Crystals that contain indium compared by band gap, density and mean nearest-neighbour distance

Below are r2SCAN0 values of band gap, density and mean nearest-neighbour distance for 11 crystals that contain indium, obtained with VASP 6.6.1. The mean atomic mass requires no calculation beyond the formula.

| crystal | mean atomic mass (u) | band gap (eV) | density (g/cm³) | mean nearest-neighbour distance (Å) |
|---|---|---|---|---|
| InCdSbS (R3m) | 95.3 | 1.19 | 5.288 | 2.611 |
| GaInAs2 (P3m1) | 83.6 | 1.36 | 5.534 | 2.491 |
| AlInSbAs (P3m1) | 84.6 | 1.51 | 4.965 | 2.547 |
| In2CuAgSe4 (I-4) | 89.6 | 1.75 | 5.677 | 2.517 |
| InCuSe2 (I-42d) | 84.1 | 1.76 | 5.718 | 2.478 |
| InCdAsS (R3m) | 83.6 | 1.87 | 5.219 | 2.557 |
| InAgSe2 (I-42d) | 95.2 | 1.89 | 5.693 | 2.604 |
| InP (zinc blende) | 72.9 | 2.45 | 4.791 | 2.541 |
| InCdPS (R3m) | 72.6 | 2.55 | 4.775 | 2.523 |
| GaInN2 (R-3m) | 53.1 | 2.96 | 8.202 | 2.176 |
| Mg2GaIn3O8 (R-3m) | 42.2 | 4.87 | 5.859 | 2.031 |

The mean nearest-neighbour distance ranges from 2.031 Å for Mg2GaIn3O8 to 2.611 Å for InCdSbS. A higher mean atomic mass tends to go with a larger mean nearest-neighbour distance. The trend does not hold for In2CuAgSe4 and InCdAsS: with a higher mean atomic mass (89.6 u against 83.6 u), In2CuAgSe4 has a smaller mean nearest-neighbour distance (2.517 Å against 2.557 Å). Replacing one element by its heavier group neighbours raises the mean nearest-neighbour distance each time: InCdPS 2.523 Å, InCdAsS 2.557 Å, InCdSbS 2.611 Å.